# Crystals that contain silicon and their formation energy, density and volume per atom

For this table we took 12 crystals that contain silicon and ran PET-MAD-S 1.6 calculations in UPET 0.3.1 to get their formation energy, density and volume per atom.

| crystal | formation energy (eV/atom) | density (g/cm³) | volume per atom (Å³) |
|---|---|---|---|
| CaSi2 (I4_1/amd) | -0.407 | 2.6 | 20.48 |
| SrSi6N8 (Imm2) | -1.322 | 3.5 | 11.73 |
| GaSiP (R3m) | -0.323 | 3.5 | 20.22 |
| ZrSi (zinc blende) | 0.430 | 3.6 | 27.37 |
| Si4GeSn (C222_1) | 0.085 | 3.7 | 22.78 |
| ZrSi4C5 (P3m1) | -0.181 | 3.8 | 11.50 |
| SrZn2Si2 (Imm2) | -0.269 | 4.8 | 18.96 |
| ZnSiSbAs (R3m) | -0.137 | 4.9 | 24.69 |
| Si2Ge3Sn3 (P3m1) | 0.094 | 4.9 | 26.65 |
| SiGe6Sn (Pm) | 0.055 | 5.0 | 24.01 |
| HfSi2N4 (R3m) | -1.117 | 6.9 | 10.05 |
| Al3Pd4Si (R3) | -0.837 | 7.8 | 14.23 |

ZrSi stood out with the highest formation energy of the set, 0.430 eV/atom, and SrSi6N8 with the lowest formation energy, -1.322 eV/atom. Crystals whose volume per atom was larger usually had a formation energy that was higher as well, with some exceptions. Take CaSi2 and ZrSi4C5. CaSi2 had a larger volume per atom (20.48 Å³ vs. 11.50 Å³) but a lower formation energy (-0.407 eV/atom vs. -0.181 eV/atom), which went against the trend. We grouped together the 3 crystals that contain germanium. Their formation energy averaged 0.078 eV/atom, while the other crystals averaged -0.463 eV/atom.